The table holds 8 crystals of the ReO3 type with their lattice parameter a and minimum direct gap, all calculated with AM05 using SIESTA.

| crystal | a (Å) | minimum direct gap (eV) |
|---|---|---|
| Cu3N | 3.786 | 0.8 |
| ScBr3 | 5.256 | 2.4 |
| ScCl3 | 4.944 | 3.1 |
| InF3 | 4.182 | 3.8 |
| ScF3 | 4.036 | 6.7 |
| LuF3 | 4.277 | 6.7 |
| LaF3 | 4.663 | 7.1 |
| YF3 | 4.349 | 8.1 |

I checked whether the lattice parameter a tracks the minimum direct gap, and in this set it does not in any clear way. Replacing one element by the next in its group, ScF3 4.036 Å, YF3 4.349 Å, LaF3 4.663 Å, raises the lattice parameter a each time. The lattice parameter a of ScBr3, 5.256 Å, is the largest lattice parameter a here, while that of Cu3N, 3.786 Å, is the smallest lattice parameter a. The 3 crystals that contain scandium have a mean lattice parameter a of 4.745 Å, the others one of 4.251 Å.